**Elemental crystals and their volume per atom and density**

Below, 11 elemental crystals are listed together with their volume per atom and density. All values were obtained from calculations with PBE+D3(BJ) in ABINIT 10.8.3.

| crystal | volume per atom (Å³) | density (g/cm³) |
|---|---|---|
| Pd (hcp) | 14.8 | 12.0 |
| Al (hcp) | 15.9 | 2.8 |
| Ti (P6/mmm) | 16.3 | 4.9 |
| Ga (P2_1/m) | 18.2 | 6.3 |
| Ga (Cmcm) | 18.3 | 6.3 |
| Ge (Cmmm) | 18.6 | 6.5 |
| Ge (Imma) | 18.7 | 6.4 |
| As (Cmce) | 20.9 | 6.0 |
| Zr (hcp) | 22.5 | 6.7 |
| As (P6/mmm) | 24.5 | 5.1 |
| Ca (fcc) | 39.8 | 1.7 |

No consistent connection is found here between density and volume per atom. Density is obtained by dividing the mean atomic mass by the volume per atom. With the mass in u and the volume in Å³, the quotient is multiplied by 1.6605 to give g/cm³. The density ranges from 1.7 g/cm³ for Ca to 12.0 g/cm³ for Pd.